The mean nearest-neighbour distance, effective electron mass and Young's modulus of crystals that contain cadmium

The table lists the mean nearest-neighbour distance, effective electron mass and Young's modulus of 14 crystals that contain cadmium, calculated with PBEsol in the unnamed code.

```
crystal              mean nearest-neighbour distance (Å)  electron mass (mₑ)  Young's modulus (GPa)
Mg2Zn3CdO6 (Cm)                                    1.979               0.192                    100
Zn3CdS2O2 (Amm2)                                   2.080               0.150                     66
GaIn3Cd2O8 (R-3m)                                  2.097               0.163                    130
Mg2ZnCdO4 (C2/m)                                   2.149               0.210                    203
CdCu2SiSe2S2 (Fmm2)                                2.271               0.127                     74
BeCd3Se2S2 (Cmm2)                                  2.317               0.139                     60
ZnBe2CdTeSe3 (Cm)                                  2.328               0.162                     80
GaCd2AgSe3S (Cm)                                   2.426               0.063                     48
ZnBe2CdTe4 (Cm)                                    2.499               0.176                     68
MgCd2Hg3S6 (Cm)                                    2.499               0.053                     46
CdSe (zinc blende)                                 2.634               0.048                     42
Cd5PbS6 (C2/m)                                     2.661               0.239                     89
MgCd3Te2Se2 (P3m1)                                 2.687               0.083                     36
Mg2CdHgTe4 (P3m1)                                  2.799               0.068                     33
```

As a tendency, a larger effective electron mass goes with a higher Young's modulus. A few crystals may depart from it. An exception can be seen in Zn3CdS2O2 and CdCu2SiSe2S2. With an effective electron mass of 0.150 mₑ against 0.127 mₑ, Zn3CdS2O2 has the larger effective electron mass, and still its Young's modulus is lower: 66 GPa against 74 GPa for CdCu2SiSe2S2. Averaged over the 4 crystals that contain oxygen, the Young's modulus comes to 125 GPa, compared with 58 GPa for the rest. The Young's modulus ranges from 33 GPa for Mg2CdHgTe4 to 203 GPa for Mg2ZnCdO4.